**Computed density and mean nearest-neighbour distance of crystals that contain barium**

In the following table you will find 12 crystals that contain barium together with their density and mean nearest-neighbour distance. All of these numbers were calculated with MACE-MPA-0 in MACE.

| crystal | structure | density (g/cm³) | mean nearest-neighbour distance (Å) |
|---|---|---|---|
| BaSc2ZrO6 | P2_1/c | 4.355 | 2.063 |
| BaSnO3 | R-3 | 5.975 | 2.204 |
| BaCa5 | C2/m | 2.057 | 3.957 |
| Ba2TeO | P3m1 | 4.297 | 2.798 |
| BaSrGe2O6 | Fm-3m | 6.431 | 2.122 |
| Ba2HfO4 | I4/mmm | 7.149 | 2.273 |
| Ba3NaRu2O9 | P6_3/mmc | 5.738 | 2.160 |
| BaZnTeSe | R3m | 5.525 | 2.963 |
| BaSrFeBiO6 | F-43m | 6.792 | 2.218 |
| Ba2SrHf4SnO12 | I4/mmm | 7.918 | 2.251 |
| Ba2In2O5 | Pmm2 | 6.148 | 2.234 |
| Ba2SrPbO | P4/mmm | 6.048 | 2.919 |

Knowing the density of a crystal in this table tells me little about its mean nearest-neighbour distance. Of all the crystals here, BaCa5 has the largest mean nearest-neighbour distance (3.957 Å), while BaSc2ZrO6 has the smallest (2.063 Å).